This entry records minimum direct gap and ionisation energy of 8 films that contain silicon. The values were calculated with r2SCAN, using VASP 6.6.1. Relaxation of the structures had been done with PBEsol, ahead of the calculations listed here.

```
crystal          crystal structure                    film  minimum direct gap (eV)  ionisation energy (eV)
SiC(10-10)                wurtzite        13.3 Å, H-capped                      3.4                    5.14
SiGeSn(100)                   Ima2         4.1 Å, H-capped                      2.1                    5.07
Si2GeSn(11-20)                 R3m         8.2 Å, H-capped                      1.4                    4.76
Si5C(100)                    I-4m2         5.3 Å, H-capped                      0.4                    4.24
SiGe(110)              zinc blende         3.9 Å, H-capped                      2.4                    5.17
CdCu2SiTe4(100)              I-42m                  15.2 Å                      0.9                    5.42
SiGeO4(001)                 P2_1/c                   9.4 Å                      3.3                    7.56
SiO2(110)                        –  12 Å, O at the surface                      4.7                    8.35
```

At the top of the range in ionisation energy stood SiO2(110) with 8.35 eV, and at the bottom Si5C(100) with 4.24 eV. In most pairs of crystals, the one with the larger minimum direct gap also had the higher ionisation energy. Against this tendency, SiC(10-10) had a larger minimum direct gap than CdCu2SiTe4(100) (3.4 eV and 0.9 eV) but a lower ionisation energy (5.14 eV and 5.42 eV).